## Calculated mean nearest-neighbour distance and minimum direct gap of crystals that contain oxygen

For 9 crystals that contain oxygen, the mean nearest-neighbour distance and minimum direct gap given below were calculated with rSCAN using VASP.

\begin{tabular}{lrrr}
\hline
crystal & structure & mean nearest-neighbour distance (Å) & minimum direct gap (eV) \\
\hline
LiAlO2 & R-3m & 1.9515 & 7.74 \\
NaScO2 & R-3m & 2.2031 & 5.21 \\
TaBiO4 & Cmcm & 2.0322 & 3.20 \\
LiNbO3 & P4mm & 1.9381 & 2.96 \\
HfTiO4 & I-4m2 & 1.9811 & 2.93 \\
NaNbO3 & P4mm & 2.0419 & 2.86 \\
SnO2 & P3\_121 & 1.9474 & 2.35 \\
ZrTiO4 & R-3m & 2.0774 & 2.13 \\
Ba2ScTaO6 & P4/mmm & 2.1696 & 1.62 \\
\hline
\end{tabular}

The mean nearest-neighbour distance does not follow the minimum direct gap in any evident manner here. NaScO2 shows the largest mean nearest-neighbour distance in the table (2.2031 Å), while LiNbO3 shows the smallest mean nearest-neighbour distance (1.9381 Å).